# Results on volume per atom and Poisson's ratio for crystals of space group Pm that contain sulfur

The table below lists the volume per atom and Poisson's ratio of 7 crystals of space group Pm that contain sulfur, as calculated with Stillinger-Weber in LAMMPS.

```
crystal       volume per atom (Å³)  Poisson's ratio
Zn5Hg3S8                      21.7           0.3524
Zn5Cd2HgS8                    21.6           0.3222
Zn8Te3Se2S3                   23.9           0.3215
Zn6Cd2TeSeS6                  22.5           0.3059
Cd2Hg2Se3S                    27.2           0.2926
Zn2Cd2Se3S                    24.4           0.2766
ZnCd3TeSe2S                   27.1           0.2755
```

At the upper end of the range, Cd2Hg2Se3S reaches a volume per atom of 27.2 Å³. At the lower end stands Zn5Cd2HgS8, with 21.6 Å³. Where the volume per atom is larger, the Poisson's ratio is usually lower. Zn5Hg3S8 and Zn5Cd2HgS8 form an exception: the larger volume per atom belongs to Zn5Hg3S8 (21.7 Å³, compared with 21.6 Å³), whereas its Poisson's ratio (0.3524) is higher than that of Zn5Cd2HgS8 (0.3222).